This brief covers 16 crystals that contain sulfur. The density and volume per atom in the table come from my PBE calculations in VASP. The mean atomic mass needs no calculation. It is fixed by the formula.

| crystal | density (g/cm³) | mean atomic mass (u) | volume per atom (Å³) |
|---|---|---|---|
| La2HfS2N2 (P-6m2) | 6.37 | 78.3 | 20.413 |
| GaInS3 (P6_3/mmc) | 4.27 | 56.1 | 21.817 |
| Mg3AlBS6 (Pmn2_1) | 2.31 | 27.6 | 19.813 |
| Pb3TeSeS (Cm) | 7.54 | 143.4 | 31.582 |
| Zn2HgSeS2 (P3m1) | 5.61 | 79.1 | 23.389 |
| CuAg2TeS3Br (Cm) | 4.95 | 72.9 | 24.441 |
| TaNbS5 (Imma) | 4.13 | 62.0 | 24.913 |
| Lu2Se2S (P-6m2) | 6.34 | 108.0 | 28.267 |
| ZnHg2Se2S (Cm) | 6.75 | 109.4 | 26.928 |
| Sr2PtSO6 (I4/m) | 6.75 | 49.8 | 12.252 |
| Zn2Hg2Te2SeS (Pm) | 6.43 | 112.3 | 29.014 |
| MgCu2SnS4 (P-3m1) | 3.56 | 49.8 | 23.247 |
| HfMo2SnS8 (C2/m) | 4.72 | 62.1 | 21.836 |
| Ca4Al6SO12 (I-43m) | 2.41 | 23.8 | 16.361 |
| Cu3AgRu2S6 (C2/m) | 4.86 | 57.8 | 19.746 |
| Hg6SeS5 (P3m1) | 7.22 | 120.2 | 27.649 |

For volume per atom, the range runs from 12.252 Å³ for Sr2PtSO6 up to 31.582 Å³ for Pb3TeSeS. Crystals with a larger volume per atom mostly have a higher mean atomic mass as well, though not in every case. I note an exception in TaNbS5 and La2HfS2N2. The volume per atom is 24.913 Å³ for TaNbS5 and 20.413 Å³ for La2HfS2N2, and the mean atomic mass is 62.0 u and 78.3 u, so the mean atomic mass of TaNbS5 is lower. The tendency also fails for MgCu2SnS4 and Cu3AgRu2S6. I get 23.247 Å³ and 19.746 Å³ for the volume per atom, so MgCu2SnS4 has the larger volume per atom, but I get 49.8 u and 57.8 u for the mean atomic mass, so its mean atomic mass is lower. Mean volume per atom: 27.805 Å³ for the 6 crystals that contain selenium, 20.484 Å³ for all others.

PBE tends to overestimate volumes slightly. The densities here are correspondingly slightly too low. Caveat: calculations of this kind say nothing about whether all of these crystals can be made, and some have only been described on paper.